# Calculated band gaps: crystals of space group Cm

The table lists band gaps for 8 crystals of space group Cm, calculated with r2SCAN in VASP. Before these calculations, all structures had been relaxed with r2SCAN+D3(BJ). Mean atomic masses are taken from the formulas, not from the calculations.

```
crystal   mean atomic mass (u)  band gap (eV)
NbAsS4                    49.3          0.000
Mo4SeS7                   57.3          0.941
WMoSe2S2                  83.6          0.973
Mo3TeSe5                  90.0          0.957
WSeS                      98.3          1.153
WMoSe4                    99.3          1.048
Sb4Te5Se                 120.4          0.263
Bi2Te2S                  141.0          0.672
```

WSeS has the largest band gap in the table (1.153 eV), NbAsS4 the smallest (0.000 eV). Band gap and mean atomic mass show no clear relation in this table. Crystals that contain tungsten (3 of them) average 1.058 eV in band gap. The remaining crystals average 0.567 eV.